Calculations with WC in FLEUR give the Fermi velocities of the 9 crystals with the fluorite structure shown in the table. The calculations use structures relaxed earlier with PBEsol. Unlike the other quantities, the mean atomic mass is taken from the formula rather than calculated.

| crystal | mean atomic mass (u) | mean Fermi velocity (×10⁵ m/s) |
|---|---|---|
| TiH2 | 17 | 1.930 |
| ZrS2 | 52 | 3.480 |
| ZrSe2 | 83 | 3.514 |
| RhO2 | 45 | 4.541 |
| IrO2 | 75 | 4.607 |
| LaH2 | 47 | 5.083 |
| HfSi2 | 78 | 5.199 |
| IrSn2 | 143 | 7.584 |
| PtSn2 | 144 | 8.786 |

Fermi velocity and mean atomic mass tend to rise together, a higher Fermi velocity mostly going with a higher mean atomic mass. The tendency does not hold for LaH2 and ZrSe2: the Fermi velocity of LaH2 is higher (5.083 ×10⁵ m/s against 3.514 ×10⁵ m/s), while its mean atomic mass is lower (47 u against 83 u).